We calculated the transverse speed of sound and elastic constant C33 of 17 crystals of two elements. The calculations used PBEsol and were run in the unnamed plane-wave code.

\begin{tabular}{lrrr}
\hline
crystal & structure & transverse speed of sound (km/s) & C33 (GPa) \\
\hline
AlI & NiAs type & 1.388 & 51.91 \\
PdTe2 & CdI2 type & 1.873 & 82.01 \\
AcN & wurtzite & 1.423 & 82.30 \\
Th2Sn & I4/mcm & 1.869 & 114.69 \\
Au2Pb & I4\_1/amd & 1.226 & 129.74 \\
ZnS & R3m & 2.855 & 147.98 \\
AlAg & NiAs type & 2.118 & 204.41 \\
Sc2O3 & R-3 & 4.720 & 205.77 \\
AuPt & P4/mmm & 1.377 & 257.62 \\
Ag5Pt3 & R-3m & 1.873 & 261.45 \\
Ta5Mo3 & P4/mmm & 2.098 & 360.92 \\
CuIr & WC type & 2.429 & 400.04 \\
TiIr3 & I4/mmm & 3.207 & 508.37 \\
MoB2 & I4\_1/amd & 4.815 & 537.55 \\
ZrN & NiAs type & 4.607 & 546.31 \\
NbN & NiAs type & 4.998 & 667.93 \\
MoN & P6\_3/mmc & 5.001 & 812.09 \\
\hline
\end{tabular}

Of all crystals in the table, MoN has the highest elastic constant C33 and AlI the lowest. As a tendency, the transverse speed of sound is higher in crystals whose elastic constant C33 is higher. Compare AuPt with PdTe2. The elastic constant C33 is 257.62 GPa for AuPt and 82.01 GPa for PdTe2. The transverse speed of sound is 1.377 km/s for AuPt and 1.873 km/s for PdTe2, so it is lower for the crystal with the higher elastic constant C33. Ag5Pt3 and ZnS also break the trend. Ag5Pt3 has the higher elastic constant C33 (261.45 GPa against 147.98 GPa), but its transverse speed of sound is lower (1.873 km/s against 2.855 km/s). With almost equal elastic constants C33 (204.41 GPa and 205.77 GPa), AlAg and Sc2O3 still differ clearly in transverse speed of sound: 2.118 km/s against 4.720 km/s.